**Notes on crystals that contain germanium: elastic constant C44, Poisson's ratio and elastic constant C13**

The table below covers 12 crystals that contain germanium. Its columns give the elastic constant C44, Poisson's ratio and elastic constant C13. None of these values was measured. They come from PBEsol calculations in the unnamed plane-wave code.

| crystal | C44 (GPa) | Poisson's ratio | C13 (GPa) |
|---|---|---|---|
| LiLaGe (P6_3mc) | 44.7 | 0.219 | 34.5 |
| GeSn2Se2S (P3m1) | 34.5 | 0.262 | 34.5 |
| SiGePb6O2 (P4/mmm) | 15.1 | 0.343 | 37.4 |
| MgGeSe3 (R-3) | 17.6 | 0.344 | 38.9 |
| ZrTi2WGe4 (I-4m2) | 7.0 | 0.373 | 39.9 |
| Mg2HfGeSe6 (R3) | 20.9 | 0.349 | 41.1 |
| CdAg2GeTe4 (I-42m) | 20.1 | 0.363 | 41.2 |
| FeGe2 (P4/mmm) | 77.8 | 0.253 | 68.3 |
| Hf2GeSn (R3m) | 76.9 | 0.320 | 90.8 |
| Ti3NbGe2 (I4mm) | 70.0 | 0.317 | 92.3 |
| LaTaSiGeO8 (I-4m2) | 65.6 | 0.330 | 133.0 |
| ZrGe2O6 (P-31m) | 143.6 | 0.277 | 152.0 |

In most cases a higher Poisson's ratio goes with a lower elastic constant C44. Take Hf2GeSn and LiLaGe. The Poisson's ratio of Hf2GeSn is higher, 0.320 against 0.219. But its elastic constant C44 is higher, 76.9 GPa against 44.7 GPa.